Listed below are the band gaps of 17 crystals of space group P4/mmm, as calculated in VASP with HSE06. Prior to these calculations, the crystal structures were relaxed with PBEsol. It should be kept in mind that the mean atomic mass follows from the formula and is therefore not an outcome of the calculations.

| crystal | mean atomic mass (u) | band gap (eV) |
|---|---|---|
| CsPbIBr2 | 125.36 | 1.87 |
| ZnCuTe2 | 96.03 | 0.00 |
| CuAg | 85.71 | 0.00 |
| BaHf2PbO6 | 79.75 | 4.71 |
| NaHf2BiO6 | 68.49 | 3.37 |
| BaZr2PbO6 | 62.30 | 4.60 |
| ZrHfSn2O6 | 60.31 | 2.69 |
| ScAlBi2O6 | 58.59 | 1.92 |
| FeNi | 57.27 | 0.00 |
| Mg4SiPb | 55.42 | 0.00 |
| BaTi2PbO6 | 53.63 | 3.08 |
| BaSrTiSnO6 | 48.75 | 3.15 |
| SrCaMo2O6 | 41.56 | 0.00 |
| TiGe2SnO6 | 40.78 | 2.80 |
| Sc5GaN6 | 31.55 | 1.06 |
| Mg3ZnO4 | 25.29 | 4.47 |
| K2HF | 24.55 | 5.30 |

The band gap increases monotonically along BaTi2PbO6 3.08 eV, BaZr2PbO6 4.60 eV, BaHf2PbO6 4.71 eV, a series in which one element descends a group of the periodic table. No clear connection between the mean atomic mass and the band gap can be discerned in these data. SrCaMo2O6 and TiGe2SnO6 have nearly the same mean atomic mass (41.56 u and 40.78 u), yet their band gap differs clearly (0.00 eV against 2.80 eV). A mean band gap of 3.88 eV is found for the 4 crystals that contain barium, compared with 1.81 eV for the rest of the table.